### Calculated minimum optical phonon frequency, Young's modulus and elastic constant C12, crystals of space group P6/mmm

17 crystals of space group P6/mmm, each with its minimum optical phonon frequency, Young's modulus and elastic constant C12. The numbers come from my PET-OMat-S calculations in UPET 0.3.1.

<table>
<tr><th>crystal</th><th>min. optical phonon at Γ (cm⁻¹)</th><th>Young's modulus (GPa)</th><th>C12 (GPa)</th></tr>
<tr><td>ScFe3B2</td><td>159.9</td><td>202.0</td><td>179</td></tr>
<tr><td>PrMn3C2</td><td>128.6</td><td>242.8</td><td>178</td></tr>
<tr><td>SmNi2Si3</td><td>125.7</td><td>174.2</td><td>102</td></tr>
<tr><td>TaFe6Si6</td><td>115.8</td><td>229.9</td><td>169</td></tr>
<tr><td>ScCo3P2</td><td>109.3</td><td>225.9</td><td>97</td></tr>
<tr><td>HfFe6Si6</td><td>108.5</td><td>225.3</td><td>162</td></tr>
<tr><td>LaFe3Si2</td><td>88.5</td><td>148.6</td><td>83</td></tr>
<tr><td>LaLuIr6B4</td><td>57.6</td><td>295.2</td><td>119</td></tr>
<tr><td>La2Pt3Ru3B4</td><td>57.1</td><td>216.4</td><td>137</td></tr>
<tr><td>LaPd2Si3</td><td>51.7</td><td>97.2</td><td>97</td></tr>
<tr><td>YPt4B</td><td>32.0</td><td>173.8</td><td>125</td></tr>
<tr><td>CaHfCu10</td><td>28.3</td><td>121.5</td><td>79</td></tr>
<tr><td>Al2Mo</td><td>-80.2</td><td>184.9</td><td>134</td></tr>
<tr><td>LaRu3Pb2</td><td>-91.1</td><td>127.7</td><td>89</td></tr>
<tr><td>LaRu3Sn2</td><td>-93.3</td><td>144.0</td><td>97</td></tr>
<tr><td>SrTiGa4</td><td>-101.8</td><td>80.7</td><td>41</td></tr>
<tr><td>YZn3C2</td><td>-294.7</td><td>82.3</td><td>123</td></tr>
</table>

ScFe3B2 has the highest elastic constant C12 in the table, 179 GPa. SrTiGa4 has the lowest, 41 GPa. Where the Young's modulus is higher, the elastic constant C12 is mostly higher as well. One exception: LaLuIr6B4 has a higher Young's modulus than ScFe3B2, 295.2 GPa against 202.0 GPa, but its elastic constant C12 is lower, 119 GPa against 179 GPa.

I report imaginary phonon frequencies as negative numbers here. Any such entry shows that the structure is not stable as given.